**Point defects in crystals that contain oxygen and their calculated maximum atomic spin moment and maximum gap near the Fermi level**

This table holds calculated values of the maximum atomic spin moment and maximum gap near the Fermi level for 9 point defects in crystals that contain oxygen, obtained with PBEsol in CP2K 2026.2. A relaxation with HSE06 provides the crystal structures used here.

| crystal | crystal structure | defect | max. spin moment of an atom (μB) | max. gap near the Fermi level (eV) |
|---|---|---|---|---|
| Al2O3 | R-3c | Ag-doped, cell of 70 atoms | 0.698 | 3.85 |
| HfO2 | P2_1/c | Br-doped, cell of 24 atoms | 0.459 | 3.00 |
| Nb2O5 | C2/c | Zr-doped, cell of 28 atoms | 0.640 | 2.45 |
| ZrSiO4 | I4_1/amd | Bi-doped, cell of 48 atoms | 0.421 | 2.26 |
| Sc6TeO12 | R-3 | Pb-doped, cell of 38 atoms | 0.738 | 1.71 |
| Sr2SnO4 | Cmce | P-doped, cell of 28 atoms | 0.579 | 1.15 |
| MnNiHO3 | Cmc2_1 | Au-doped, cell of 24 atoms | 3.788 | 0.79 |
| V2O5 | C2/c | 5% N | 0.890 | 0.58 |
| SrTiO3 | I4/mcm | Ir-doped, cell of 40 atoms | 2.433 | 0.50 |

Au-doped MnNiHO3 has the largest maximum atomic spin moment in the table, 3.788 μB, and Bi-doped ZrSiO4 has the smallest, 0.421 μB. Where the maximum gap near the Fermi level is larger, the maximum atomic spin moment is mostly smaller. An exception is Ag-doped Al2O3: its maximum gap near the Fermi level of 3.85 eV is larger than that of Bi-doped ZrSiO4 (2.26 eV), while its maximum atomic spin moment of 0.698 μB is larger than that of Bi-doped ZrSiO4 (0.421 μB).